Table of minimum direct gaps for crystals that contain hafnium

This table holds the minimum direct gaps of 12 crystals that contain hafnium. The numbers come from r2SCAN+rVV10 calculations run in VASP 6.6.1. Structure relaxation was a separate step. It used another method, r2SCAN. Note the difference: the mean atomic mass is not computed. It is fixed by the formula.

| crystal | structure | mean atomic mass (u) | minimum direct gap (eV) |
|---|---|---|---|
| Cs2HfCl6 | Fm-3m | 73 | 4.68 |
| ZrHfO4 | R-3m | 56 | 4.12 |
| Ba2HfTiO6 | P4/mmm | 60 | 2.39 |
| ZrHf2TiO8 | Cmmm | 52 | 3.03 |
| CaHf2O5 | Cmcm | 60 | 5.25 |
| Hf2TiGeO8 | Cm | 50 | 3.49 |
| Hf3GeO8 | Immm | 61 | 2.85 |
| HfO2 | Pca2_1 | 70 | 5.11 |
| SrHfO3 | cubic perovskite | 63 | 4.65 |
| Zr2HfTiO8 | Cm | 45 | 3.51 |
| KHf2AsO6 | Amm2 | 57 | 4.16 |
| ZrHfPb2O6 | I4mm | 78 | 3.00 |

The minimum direct gap is largest for CaHf2O5 (5.25 eV) and smallest for Ba2HfTiO6 (2.39 eV). The minimum direct gap does not tell you much about the mean atomic mass here. We see no clear trend. Take the 4 crystals that contain titanium. On average, their minimum direct gap is 3.10 eV. The other crystals average 4.23 eV.